This report covers 15 crystals that contain copper. Their formation energy and maximum atomic spin moment were obtained from PBE calculations carried out in VASP 6.6.1 and are given in the following table. The mean atomic mass is included for reference. It is obtained from the formula and does not depend on the calculations.

| crystal | formation energy (eV/atom) | mean atomic mass (u) | max. spin moment of an atom (μB) |
|---|---|---|---|
| Li4CoCuO4 (P2/m) | −1.402 | 21.42 | 0.98 |
| GaInCuO4 (Imma) | −1.261 | 44.58 | 0.59 |
| Zn2CuO3 (Imm2) | −1.046 | 40.38 | 0.55 |
| In6CoCu2Pd3 (P2/m) | −0.246 | 99.52 | 0.54 |
| Ti4CoNiCu2 (P4mm) | −0.175 | 54.52 | 1.02 |
| MnAl5Cu4 (Imma) | −0.167 | 44.40 | 2.32 |
| Fe5CuPt2 (Cmmm) | −0.087 | 91.62 | 2.79 |
| Mg7FeCu3Rh3 (P6_3/mmc) | −0.037 | 51.81 | 2.15 |
| Mn5Cu4As4 (C2/m) | −0.023 | 63.74 | 3.31 |
| CoCuPt (I4mm) | −0.005 | 105.85 | 1.83 |
| Ni5Cu2Au8 (Immm) | 0.060 | 133.09 | 0.18 |
| MnCu2 (Pnma) | 0.093 | 60.68 | 3.35 |
| V6Cu6B (Fd-3m) | 0.118 | 53.67 | 0.00 |
| ZrV2Cu9 (R-3m) | 0.126 | 63.75 | 2.19 |
| CoNi2Cu (F-43m) | 0.144 | 59.97 | 1.72 |

At the upper end of the range, MnCu2 reaches a maximum atomic spin moment of 3.35 μB. At the lower end stands V6Cu6B, with 0.00 μB. The data do not show any evident connection between the maximum atomic spin moment and the formation energy.